For 7 crystals of space group Imma that contain selenium, the table reports transverse speed of sound, density, lattice parameter a and Poisson's ratio. All entries come from PET-MAD-S 1.6 calculations run in UPET 0.3.1.

```
crystal  transverse speed of sound (km/s)  density (g/cm³)   a (Å)  Poisson's ratio
PtSnSe4                              1.86             6.76  7.5702           0.2543
SnSeS                                2.23             5.03  7.4604           0.2550
TiMoSe4                              2.75             6.01  6.9468           0.1927
SrSnSe2                              2.35             5.17  8.7151           0.2503
ZrSnSe4                              1.99             5.38  7.6817           0.2570
Pb2SeS                               1.78             7.75  8.5999           0.2949
HfTiSe4                              2.14             6.26  7.3251           0.2344
```

Pb2SeS has the highest density in the table, at 7.75 g/cm³, and SnSeS the lowest, at 5.03 g/cm³. Sorting by density shows a tendency: the higher the density, the lower the transverse speed of sound, with some departures. TiMoSe4 and SnSeS run against this tendency: TiMoSe4 has the higher density of the two (6.01 g/cm³ against 5.03 g/cm³), yet its transverse speed of sound is higher (2.75 km/s against 2.23 km/s). Of the entries, 4 contain tin. Their mean density is 5.58 g/cm³, against 6.67 g/cm³ for the remainder.